Values of elastic constant C33, Young's modulus, minimum optical phonon frequency and elastic constant C12 calculated for crystals that contain carbon

The 15 crystals that contain carbon in the table were treated with PBE in VASP, and their elastic constant C33, Young's modulus, minimum optical phonon frequency and elastic constant C12 are given as calculated.

```
crystal   structure  C33 (GPa)  Young's modulus (GPa)  min. optical phonon at Γ (cm⁻¹)  C12 (GPa)
Ni2CN        P4/mmm     286.31                    172                             −379      225.7
HfTaNbC3       I4mm     634.68                    497                              140      203.3
TaNbCN         P3m1     617.03                    418                              141      185.5
Zr5CN4       I4/mmm     508.97                    386                              118      178.7
TiNbC2       P4/mmm     626.60                    500                              256      176.0
Hf2CO          R-3m     323.64                    287                              132      137.4
SiC2           P3m1     667.55                    467                              227      127.1
ZrAlC2       P4/mmm     302.86                    256                              102      123.5
MoSiC2        P-4m2     340.76                    181                              202      105.0
Si3SnC4         R3m     455.12                    339                              113       83.5
SiSnC2          R3m     382.92                    277                              118       79.5
SiPbC2       P6_3mc     322.40                    226                               52       73.2
TiSi4C5       I-4m2     345.72                    276                              153       32.2
Al2TeC          R3m      99.48                     96                              110       31.2
Si4SnC5       I-4m2     332.13                    364                              139       24.1
```

At the top of the minimum optical phonon frequency scale stands TiNbC2 with 256 cm⁻¹, at the bottom Ni2CN with −379 cm⁻¹. Ordered by minimum optical phonon frequency, the crystals fall roughly into the same order of elastic constant C33.

MoSiC2 is an exception: its minimum optical phonon frequency is higher than that of Zr5CN4 (202 cm⁻¹ against 118 cm⁻¹), yet its elastic constant C33 is lower (340.76 GPa against 508.97 GPa). TaNbCN and Si4SnC5 have nearly the same minimum optical phonon frequency, 141 cm⁻¹ and 139 cm⁻¹, but clearly different values of elastic constant C33, 617.03 GPa and 332.13 GPa. Splitting the table into the 3 crystals that contain nitrogen and the rest gives a mean minimum optical phonon frequency of −40 cm⁻¹ for the first group and 145 cm⁻¹ for the second. Where the table reports a negative phonon frequency, the mode is in fact imaginary, and the structure cannot be stable in this arrangement.